Here we have 10 crystals that contain nitrogen, and for each one the table lists the density and volume per atom, all calculated with PBE in VASP.

| crystal | structure | density (g/cm³) | volume per atom (Å³) |
|---|---|---|---|
| MgSi4N2 | Imm2 | 2.60 | 15.0 |
| Si4N | R3m | 3.03 | 13.8 |
| AlN | P4_2/mnm | 3.08 | 11.1 |
| Zn2SnN3 | P6/mmm | 3.59 | 22.5 |
| Zn2SnN2 | P6/mmm | 5.75 | 16.0 |
| Ta2SN4 | P1 | 5.95 | 17.9 |
| GeN | Cmcm | 6.22 | 11.6 |
| Zr3AlN3 | P1 | 6.23 | 13.1 |
| La3N | P6/mmm | 6.47 | 27.6 |
| Ta5AlN6 | P4/mmm | 13.35 | 10.5 |

As for density and volume per atom, I can't see a clear link between them in these numbers. Density is the mean atomic mass divided by the volume per atom. With the mass in u and the volume in Å³, multiply by 1.6605 to get g/cm³. The 3 crystals that contain aluminium have a mean density of 7.55 g/cm³, and the rest a mean of 4.80 g/cm³. If we look down the density column, Ta5AlN6 has the highest density, 13.35 g/cm³, while MgSi4N2 has the lowest density, 2.60 g/cm³.